Below are 8 point defects in crystals that contain phosphorus with their change in volume per atom and distance to the site's neighbours. All values were calculated with PET-MAD-S 1.6 using UPET.

| crystal | crystal structure | defect | change in volume (%) | mean distance to neighbours (Å) |
|---|---|---|---|---|
| Al2AsP | Cm | Te-doped, cell of 48 atoms | 1.081 | 2.670 |
| In2SbP | P-4m2 | 6.25% Sn | 0.382 | 2.698 |
| MoP2 | Cmc2_1 | Sn-doped, cell of 36 atoms | 1.762 | 2.414 |
| Ga3PN2 | R3 | Sn-doped, cell of 24 atoms | 2.381 | 2.252 |
| Al2GaP3 | Imm2 | Sn-doped, −2% biaxial strain in the (100) plane, cell of 30 atoms | 0.951 | 2.480 |
| B3P2N | Cmc2_1 | S-doped, cell of 48 atoms | 2.785 | 1.898 |
| Ga6AsP2N3 | P3m1 | 5.56% Mg | 0.543 | 2.379 |
| Al2In4Sb3P3 | Cm | 25% Ge | 0.614 | 2.566 |

The tendency is clear but not strict: a larger change in volume per atom usually means a smaller distance to the site's neighbours. An exception: Te-doped Al2AsP, with change in volume per atom 1.081 %, has a distance to the site's neighbours of 2.670 Å, while Ga6AsP2N3 with 5.56% Mg, with change in volume per atom 0.543 %, has 2.379 Å. So Te-doped Al2AsP has the larger change in volume per atom, but its distance to the site's neighbours is larger.